For 7 nickel-doped crystals, the substitution energy and distance to the site's neighbours listed here were obtained from calculations with PBEsol, carried out in the unnamed code.

```
crystal  crystal structure                      defect  substitution energy (eV)  mean distance to neighbours (Å)
Mg2Sc6O              Fm-3m  Ni-doped, cell of 36 atoms                       0.1                             3.06
In3Ag             P6_3/mmc  Ni-doped, cell of 24 atoms                       0.2                             2.78
Sb                    R-3m  Ni-doped, cell of 32 atoms                       0.9                             2.66
CuSn             NiAs type  Ni-doped, cell of 32 atoms                      -0.6                             2.59
FeGe2               I4/mcm  Ni-doped, cell of 24 atoms                      -0.1                             2.51
CoSi2             fluorite  Ni-doped, cell of 24 atoms                       0.0                             2.33
CdSiP2               I-42d  Ni-doped, cell of 40 atoms                       0.7                             2.23
```

The values of the distance to the site's neighbours and those of the substitution energy vary independently of one another, as far as this table shows. The defects are neutral, and their energies refer to atoms exchanged with the pure elements.